Computed values of Poisson's ratio and volume per atom for crystals that contain hydrogen

UPET calculations at the PET-OMat-S level were carried out for 11 crystals that contain hydrogen, and the resulting Poisson's ratio and volume per atom are tabulated below.

```
crystal                   Poisson's ratio  volume per atom (Å³)
Na5Sb5P6H2 (Cm)                      0.26                23.714
CrHSe2 (Cmcm)                        0.32                18.961
LaHS (P4/nmm)                        0.26                17.988
CaPbH4 (Pmn2_1)                      0.27                13.115
KTiH3 (cubic perovskite)             0.23                12.884
KVH3 (cubic perovskite)              0.21                12.076
TiCuPbH6 (F-43m)                     0.34                11.064
LuH2 (fluorite)                      0.23                10.509
LaNdH6 (R-3m)                        0.33                10.386
ZrHfV4H8 (I-4)                       0.33                 8.289
LiH (rock salt)                      0.11                 7.979
```

Among the crystals listed, TiCuPbH6 has the highest Poisson's ratio, at 0.34, and LiH the lowest, at 0.11. Within this set of crystals, the volume per atom shows no evident dependence on the Poisson's ratio.